# Calculated mean nearest-neighbour distance, estimated Vickers hardness and density of crystals of space group P-4m2

For 7 crystals of space group P-4m2, we calculated the mean nearest-neighbour distance, estimated Vickers hardness and density with LDA, using CP2K 2026.2. The results are collected in the table below. The volumes calculated with LDA usually fall slightly below the measured ones. The densities are correspondingly slightly too high.

```
crystal     mean nearest-neighbour distance (Å)  estimated Vickers hardness (GPa)  density (g/cm³)
Al2PN                                    2.0754                                10              2.9
Ga2PN                                    2.0887                                11              5.1
Si3Ge                                    2.3462                                10              3.2
SiGe3                                    2.3886                                 9              4.8
AlIn3P4                                  2.4649                                 6              4.4
In2AsP                                   2.5597                                 5              5.3
AlGaIn2Sb4                               2.6845                                 4              5.5
```

A larger mean nearest-neighbour distance is mostly accompanied by a lower estimated Vickers hardness in this set, though not in every case. An example that departs from the trend is Ga2PN. Its mean nearest-neighbour distance of 2.0887 Å lies above the 2.0754 Å of Al2PN, yet its estimated Vickers hardness is higher: 11 GPa against 10 GPa. Averaged over the 3 crystals that contain indium, the estimated Vickers hardness is 5 GPa. For the remaining crystals, the average is 10 GPa.